**A survey of crystals of space group P4mm: computed elastic constant C12, elastic constant C44 and Debye temperature**

Gathered in the table are 13 crystals of space group P4mm, together with their elastic constant C12, elastic constant C44 and Debye temperature as calculated with MACE using MACE-MPA-0.

| crystal | C12 (GPa) | C44 (GPa) | elastic Debye temperature (K) |
|---|---|---|---|
| NbCr2WN2 | 239.4 | 77 | 460 |
| Nb5Co11 | 178.0 | 107 | 415 |
| FeNi4Cu2Pt | 168.4 | 108 | 390 |
| MnFeNi9Pt | 161.2 | 127 | 457 |
| Al7NiPt2Ru4 | 143.0 | 99 | 447 |
| TaAlCoCu | 133.3 | 98 | 390 |
| Mn5Co3NiPt | 132.4 | 130 | 427 |
| AlCoRuSn | 123.7 | 82 | 414 |
| CoNi2Pt | 107.8 | 129 | 406 |
| TiAlCoAg | 87.6 | 68 | 380 |
| Co2CuAg | 63.9 | 70 | 317 |
| AlGaAu | 63.4 | 19 | 142 |
| Mn2AlGaPb2 | 18.7 | 21 | 190 |

The data suggest that the Debye temperature is generally higher in crystals whose elastic constant C12 is higher. One departure from the trend concerns FeNi4Cu2Pt and Mn5Co3NiPt. Although the elastic constant C12 of FeNi4Cu2Pt is higher, at 168.4 GPa compared with 132.4 GPa, its Debye temperature is lower, 390 K against 427 K. A similar exception appears for Nb5Co11 and MnFeNi9Pt. Here Nb5Co11 shows the higher elastic constant C12 (178.0 GPa versus 161.2 GPa), and yet the Debye temperature of Nb5Co11, 415 K, is lower than the 457 K obtained for MnFeNi9Pt. With almost matching elastic constants C12 of 63.9 GPa and 63.4 GPa, Co2CuAg and AlGaAu nonetheless differ distinctly in Debye temperature (317 K versus 142 K). Of the crystals in the table, NbCr2WN2 has the highest Debye temperature, at 460 K, while AlGaAu has the lowest, at 142 K.